Computed density and minimum direct gap of crystals of space group R-3m

For 14 crystals of space group R-3m, the table reports the density and minimum direct gap. These are calculated values: VASP was used with PBEsol throughout. Some of these crystals exist only on paper, and calculations of this kind do not show which of them can be made.

```
crystal         density (g/cm³)  minimum direct gap (eV)
PtSn3S8                     5.0                     0.97
KScS2                       2.8                     2.42
NaAgCl2                     4.0                     2.48
Mg6Sb3As                    3.6                     0.21
SrCa2Zr2Nb2O12              4.6                     2.24
KYF4                        3.6                     7.22
B6P                         2.6                     2.42
LiGaS2                      3.6                     1.53
KNa4LiSb2                   2.7                     0.50
KNaI2O8                     3.6                     2.20
Sc2AlInN4                   5.5                     2.02
Ca4ZnO5                     4.0                     3.33
Cs4HgP2                     4.4                     1.14
AlIn3Cd2O8                  6.6                     1.15
```

The minimum direct gap does not follow the density in any clear way here. AlIn3Cd2O8 has the highest density in this set, 6.6 g/cm³, while B6P has the lowest, 2.6 g/cm³. For the 4 crystals in the table that contain potassium, the density averages 3.2 g/cm³, while the remaining crystals average 4.4 g/cm³.